Using FLEUR MaX-R8.1, I obtained the degree of spin polarisation near the Fermi level and density of states near the Fermi level of 11 crystals that contain iron at the WC level. These calculated values are listed in the table. Before these calculations, I had relaxed all structures with PBEsol. The mean atomic mass follows from the formula and does not depend on the calculations.

```
crystal,degree of spin polarisation (%),mean atomic mass (u),DOS within 0.2 eV of the Fermi level (states/eV per atom)
TiFeO3 (R3c),100,30.3,0.4
Fe3Si (Cu3Au type),43,48.9,0.9
Fe2CoPtB4 (Pm),48,51.1,0.5
Fe5Ni2 (C2/m),6,56.7,1.2
Fe2Co (I4/mmm),40,56.9,1.7
MnFeCo2 (C2/m),0,57.2,1.2
Fe4Co3Ni (Pmm2),26,57.4,1.2
Fe6NiPd (P4/mmm),57,62.5,1.0
FeAs (NiAs type),31,65.4,0.9
Fe2Co3Pt (P-3m1),42,80.6,0.9
Fe2PdPt (C2/m),57,103.3,0.8
```

At 100 %, the degree of spin polarisation near the Fermi level of TiFeO3 is the highest in the table. The lowest degree of spin polarisation near the Fermi level, 0 %, belongs to MnFeCo2. I observe a general tendency for the density of states near the Fermi level to be lower in crystals whose degree of spin polarisation near the Fermi level is higher, with some exceptions.

This does not hold for Fe2Co and Fe5Ni2. Although Fe2Co has the higher degree of spin polarisation near the Fermi level (40 % against 6 %), its density of states near the Fermi level (1.7 states/eV per atom) is higher than that of Fe5Ni2 (1.2 states/eV per atom). I also find the opposite behaviour for Fe6NiPd and Fe3Si, where the higher degree of spin polarisation near the Fermi level belongs to Fe6NiPd (57 %, compared with 43 % for Fe3Si) but the density of states near the Fermi level of Fe6NiPd, 1.0 states/eV per atom, is higher than the 0.9 states/eV per atom obtained for Fe3Si.